The numbers below are calculated, not measured. They give density of states near the Fermi level and change in volume per atom for 7 point defects in crystals that contain tin, from r2SCAN runs in the unnamed plane-wave code.

| crystal | crystal structure | defect | DOS within 0.4 eV of the Fermi level (states/eV per atom) | change in volume (%) |
|---|---|---|---|---|
| Au5Sn | R32 | 12.5% Rh | 0.33 | −0.96 |
| Si2Ge7Sn | R3m | 25% Ga | 0.10 | 0.65 |
| Ge2SnPb | Pmm2 | 25% In | 0.20 | −0.74 |
| Cu2AuPd6Sn3 | Pmmm | 25% Ga | 0.40 | 1.50 |
| PtSn3P2 | P1 | 12.5% Ge | 0.21 | 0.79 |
| Si7Sn | P3m1 | Mg-doped, cell of 32 atoms | 0.15 | 1.58 |
| Rh2Sn | Pnma | 12.5% In | 0.69 | −0.14 |

Density of states near the Fermi level and change in volume per atom don't seem related here. Neither one tells you much about the other.